## Crystals of two elements: longitudinal speed of sound, elastic constant C12 and elastic constant C11

Given: the longitudinal speed of sound, elastic constant C12 and elastic constant C11 of 15 crystals of two elements, as calculated with r2SCAN+SOC in VASP.

| crystal | structure | longitudinal speed of sound (km/s) | C12 (GPa) | C11 (GPa) |
|---|---|---|---|---|
| AlN | rock salt | 12.1 | 180 | 476.6 |
| AlF3 | ReO3 type | 9.2 | 44 | 334.1 |
| Mg2Si | antifluorite | 8.0 | 24 | 129.3 |
| InN | rock salt | 6.3 | 135 | 300.5 |
| TaP | I4_1md | 5.8 | 167 | 372.7 |
| TaAs | I4_1md | 5.1 | 156 | 310.7 |
| YSb | rock salt | 4.5 | 20 | 151.6 |
| Ge3As4 | P-43m | 4.4 | 38 | 91.9 |
| YPt3 | Cu3Au type | 4.2 | 147 | 265.5 |
| InAs | wurtzite | 4.1 | 41 | 97.4 |
| ScIn3 | Cu3Au type | 3.7 | 45 | 102.1 |
| YBi | rock salt | 3.7 | 19 | 138.1 |
| InSb | wurtzite | 3.6 | 33 | 77.2 |
| YPb3 | Cu3Au type | 2.6 | 51 | 62.3 |
| TlCl | rock salt | 2.3 | 9 | 48.3 |

Where the elastic constant C11 is higher, the longitudinal speed of sound tends to be higher as well. An exception: YBi has a higher elastic constant C11 than Ge3As4 (138.1 GPa against 91.9 GPa), and still its longitudinal speed of sound of 3.7 km/s is lower than that of Ge3As4, 4.4 km/s.

Likewise, TaAs has a higher elastic constant C11 than Mg2Si, 310.7 GPa compared with 129.3 GPa, and still its longitudinal speed of sound is lower, 5.1 km/s compared with 8.0 km/s. At 12.1 km/s, the longitudinal speed of sound of AlN is the highest. At 2.3 km/s, that of TlCl is the lowest.